Listed here are the band gaps of 11 crystals that contain aluminium, as obtained from G0W0@PBE calculations run in ABINIT 10.8.3. Structural relaxation was done beforehand, with LDA. The mean atomic mass in the table is not a result of the calculations. It follows directly from the formula.

```
crystal                    mean atomic mass (u)  band gap (eV)
LaAlO3 (cubic perovskite)                    43           4.68
Al2GaP3 (P3m1)                               36           2.18
AlSb (zinc blende)                           74           1.63
Al2InP3 (P3m1)                               44           1.86
NbAlO4 (P-4m2)                               31           3.55
ScAlN2 (P-6m2)                               25           2.73
Al2CS (P3m1)                                 25           2.42
AlGaSbP (P3m1)                               62           0.76
GaAlP2 (P3m1)                                40           2.22
AlGaSbAs (P3m1)                              73           0.83
Al2AsP (P-4m2)                               40           1.90
```

There is a tendency for the band gap to be smaller when the mean atomic mass is higher. One exception is LaAlO3. Its mean atomic mass is higher than that of Al2GaP3 (43 u against 36 u), and still its band gap, at 4.68 eV, is larger than that of Al2GaP3, at 2.18 eV.